**Computed effective hole masses for crystals of space group Pnma**

Using r2SCAN in VASP 6.6.1, we calculated the effective hole masses of 6 crystals of space group Pnma, and the results are listed below. The geometries come from an earlier relaxation with PBE. Mean atomic mass needs no calculation of the crystal. It is fixed by the formula.

```
crystal   mean atomic mass (u)  hole mass (mₑ)
SnAs2S4                  56.68            1.50
PbAs2S4                  69.33            0.87
Sc2PbS4                  60.76            0.62
LaLuO3                   72.38            1.09
Sc2PbTe4                115.36            0.39
SrF2                     41.87            2.32
```

Of all entries, SrF2 has the largest effective hole mass at 2.32 mₑ, and Sc2PbTe4 has the smallest effective hole mass at 0.39 mₑ. On the whole, mean atomic mass and effective hole mass pull in opposite directions here: where the mean atomic mass is higher, the effective hole mass is usually smaller.

Exceptions exist. For LaLuO3, the mean atomic mass is 72.38 u and the effective hole mass 1.09 mₑ, for Sc2PbS4 they are 60.76 u and 0.62 mₑ, so the mean atomic mass of LaLuO3 is higher while its effective hole mass is larger. On average, the effective hole mass is 0.63 mₑ for the 3 crystals that contain lead, and 1.64 mₑ for the others.